The transverse speed of sound and elastic constant C33 of 10 crystals of space group R-3m were calculated with Quantum ESPRESSO at the LDA level and are collected in the table.

```
crystal  transverse speed of sound (km/s)  C33 (GPa)
LiBiF4                              1.812      46.24
Ca2PBr                              2.899      63.52
Ca2PCl                              3.239      61.66
LiSbTe2                             1.982      55.68
Mg3ZnO4                             4.931     362.75
AgBiF4                              1.818      90.64
Al2PN                               4.035     328.53
Al2AsP                              3.535     153.14
Ca2PI                               2.674      62.79
Ba2AsCl                             1.969      35.72
```

- The highest elastic constant C33 belongs to Mg3ZnO4 (362.75 GPa), the lowest elastic constant C33 to Ba2AsCl (35.72 GPa).
- Crystals with a higher transverse speed of sound tend to have a higher elastic constant C33 as well.
- Not every pair fits. Ca2PCl has a transverse speed of sound of 3.239 km/s and AgBiF4 one of 1.818 km/s, yet the elastic constant C33 of Ca2PCl (61.66 GPa) is lower than that of AgBiF4 (90.64 GPa).
- The series Ca2PCl 61.66 GPa, Ca2PBr 63.52 GPa, Ca2PI 62.79 GPa changes one element down a group, but the elastic constant C33 neither rises nor falls throughout.